The table below lists the density, volume per atom and formation energy of 14 crystals of space group P-6. All values were calculated with PBEsol in VASP.

\begin{tabular}{lrrr}
\hline
crystal & density (g/cm³) & volume per atom (Å³) & formation energy (eV/atom) \\
\hline
Ti3CrW2N6 & 8.918 & 10.045 & -1.0764 \\
Ta2NbV3N6 & 9.269 & 10.326 & -1.2849 \\
Fe6SiGeB & 7.702 & 10.698 & -0.3246 \\
TiTaN2 & 9.963 & 10.701 & -1.5069 \\
Ta2AlN3 & 11.108 & 10.736 & -1.0359 \\
TaNb2V3C6 & 7.415 & 11.041 & -0.0104 \\
TaNbCN & 10.733 & 11.599 & -0.7893 \\
HfMoCN & 10.706 & 11.651 & -0.7312 \\
Zr2NbN3 & 7.180 & 12.234 & -1.5236 \\
Mn3Fe3SbP2 & 7.770 & 12.255 & -0.3933 \\
Mg5Co9As7 & 6.826 & 13.627 & -0.3651 \\
Y3Al3Ni2Pd & 5.800 & 18.178 & -0.7065 \\
Zr3Si3P8 & 3.838 & 18.720 & -0.2362 \\
Ba2FeTe3 & 4.146 & 47.619 & -0.6392 \\
\hline
\end{tabular}

Of all the crystals in the table, Ba2FeTe3 has the largest volume per atom, at 47.619 Å³, and Ti3CrW2N6 has the smallest volume per atom, at 10.045 Å³. As a rule, crystals with a larger volume per atom have a lower density, though the rule does not hold in every case.

We can see an exception when we compare HfMoCN with Fe6SiGeB. HfMoCN has the larger volume per atom (11.651 Å³ against 10.698 Å³), and yet its density of 10.706 g/cm³ is higher than the 7.702 g/cm³ of Fe6SiGeB. Why is HfMoCN the denser of the two, even though its volume per atom is larger? The answer is the mass of its atoms. On average they weigh 75.11 u, against 49.62 u for Fe6SiGeB. Density is the mean atomic mass divided by the volume per atom, so the heavier atoms more than make up for the extra room. Likewise, Ta2AlN3 and Ti3CrW2N6 do not fit the tendency. The volume per atom of Ta2AlN3 (10.736 Å³) is larger than that of Ti3CrW2N6 (10.045 Å³), while the density of Ta2AlN3 (11.108 g/cm³) is higher than the density of Ti3CrW2N6 (8.918 g/cm³). Although each atom in Ta2AlN3 takes up more room than in Ti3CrW2N6, Ta2AlN3 is still the denser of the two. This follows from density being the mean atomic mass divided by the volume per atom: the atoms of Ta2AlN3 are heavier on average, at 71.82 u compared with 53.94 u. It helps to compare groups. Among the 3 crystals that contain iron, the volume per atom averages 23.524 Å³, whereas the remaining crystals average 12.623 Å³. Fe6SiGeB and Ta2AlN3 have nearly the same volume per atom, 10.698 Å³ and 10.736 Å³, but their density differs clearly: 7.702 g/cm³ against 11.108 g/cm³.